**Band gaps for a set of crystals of three elements**

Below you will find 18 crystals of three elements, together with their band gaps. These numbers were calculated using GPAW and GLLB-SC. A separate method, PBEsol, was used to relax the crystal structures before these calculations were run. The mean atomic mass in the table is not a result of the calculations. It follows directly from the chemical formula.

| crystal | structure | band gap (eV) | mean atomic mass (u) |
|---|---|---|---|
| Y3GaO6 | Cmc2_1 | 6.6 | 43.2 |
| SrHBr | P4/nmm | 6.5 | 56.2 |
| AlGaO3 | R3c | 6.5 | 28.9 |
| Zr4HfO10 | I4/m | 6.4 | 46.9 |
| TaAlO4 | I4_1/amd | 6.4 | 45.3 |
| ZrGeO4 | C2/m | 6.4 | 38.0 |
| KSbO3 | R-3 | 5.6 | 41.8 |
| YTaO4 | P2_1 | 5.5 | 55.6 |
| YAl2N3 | Cmc2_1 | 4.5 | 30.8 |
| HfWO5 | I4mm | 3.5 | 63.2 |
| MgCd2S3 | I-4m2 | 3.3 | 57.6 |
| Na3BiO4 | Cmmm | 2.9 | 42.7 |
| MgHgS2 | P-4m2 | 2.4 | 72.3 |
| SrZrN2 | R-3m | 1.7 | 51.7 |
| NaNbSe2 | P6_3/mmc | 1.1 | 68.5 |
| Si3Ge5Sn2 | C2 | 0.9 | 68.5 |
| AlGa3Sb4 | P-43m | 0.7 | 90.4 |
| Si3GeSn2 | I-4m2 | 0.6 | 65.7 |

The mean atomic mass and the band gap tend to move in opposite directions in this table, although not without exception. Compare SrHBr with YAl2N3. Although SrHBr has the higher mean atomic mass of the two (56.2 u and 30.8 u), its band gap of 6.5 eV is larger than the 4.5 eV of YAl2N3. We see this again for YTaO4 and Na3BiO4. Here YTaO4 has the higher mean atomic mass, 55.6 u compared with 42.7 u for Na3BiO4. Even so, its band gap is larger, at 5.5 eV as opposed to 2.9 eV.